Net spin moment per atom and formation energy for a set of crystals that contain chromium

This table holds calculated net spin moment per atom and formation energy for 8 crystals that contain chromium. The calculations used r2SCAN and were run in GPAW. The mean atomic mass needs no calculation. It is fixed by the formula.

```
crystal             net moment per atom (μB)  mean atomic mass (u)  formation energy (eV/atom)
Cr5Te8 (C2/m)                          1.111                  98.5                     -0.4556
CrHO2 (Pnma)                           0.750                  21.3                     -1.9068
TaCrN2 (P4/mmm)                        0.695                  65.2                     -0.9231
CrSbO4 (Cmcm)                          0.500                  39.6                     -1.6937
TiCrCuS4 (Imma)                        0.428                  41.7                     -1.1774
K3NaCrCl6 (R-3m)                       0.364                  36.8                     -1.9278
ScCr2CuS4 (P4/mmm)                     0.000                  42.6                     -0.7548
ZrHfCrN3 (P3m1)                        0.000                  60.6                     -1.5075
```

The formation energy ranges from -1.9278 eV/atom for K3NaCrCl6 to -0.4556 eV/atom for Cr5Te8. Crystals with a higher mean atomic mass mostly have a higher formation energy as well. The tendency does not hold for TaCrN2 and ScCr2CuS4. Here TaCrN2 has the higher mean atomic mass, 65.2 u against 42.6 u, but a lower formation energy, -0.9231 eV/atom against -0.7548 eV/atom.